Exercise: mean nearest-neighbour distance, surface energy, ionisation energy and band gap for a set of films with (010) faces

The values in the table were not taken from experiment but calculated with r2SCAN in VASP 6.6.1: they gave the mean nearest-neighbour distance, surface energy, ionisation energy and band gap of 11 films with (010) faces.

```
crystal	crystal structure	film	mean nearest-neighbour distance (Å)	surface energy (J/m²)	ionisation energy (eV)	band gap (eV)
ZrO2(010)	P2_1/c	7.8 Å	2.0233	2.59	3.8	2.5
OsP2(010)	Pnnm	17.7 Å	2.2591	2.00	5.7	0.8
ZrHfO4(010)	Pmmn	5.4 Å	2.0630	1.95	4.9	3.0
YSc5N6(010)	Cmmm	20.4 Å	2.2310	1.51	4.0	0.4
LiBO2(010)	P2_1/c	10.9 Å	1.4856	0.70	6.7	6.0
SiO2(010)	Cc	4.4 Å	1.6259	0.66	8.7	6.3
In3Sb2As(010)	Imm2	20.3 Å	2.7127	0.45	4.8	0.4
In3SbAsP(010)	Cm	4.4 Å	2.5691	0.44	5.3	1.8
BaCl2(010)	Pnma	4.7 Å	3.0449	0.21	8.2	6.4
PbSnS2(010)	Amm2	4.1 Å	2.6179	0.21	5.3	1.7
SnPb4S5(010)	Immm	5.8 Å	2.6347	0.11	4.4	1.8
```

In this set, the surface energy ranged from 0.11 J/m² for SnPb4S5(010) to 2.59 J/m² for ZrO2(010). As a rule, though not without exceptions, the crystals with the larger mean nearest-neighbour distance were those with the lower surface energy. For OsP2(010) compared with SiO2(010), the tendency was reversed. The mean nearest-neighbour distance was 2.2591 Å against 1.6259 Å, while the surface energy was 2.00 J/m² against 0.66 J/m², so OsP2(010) had the larger mean nearest-neighbour distance and still the higher surface energy. Taking only the 4 crystals that contain oxygen, we obtained a mean surface energy of 1.47 J/m², compared with 0.70 J/m² for all others.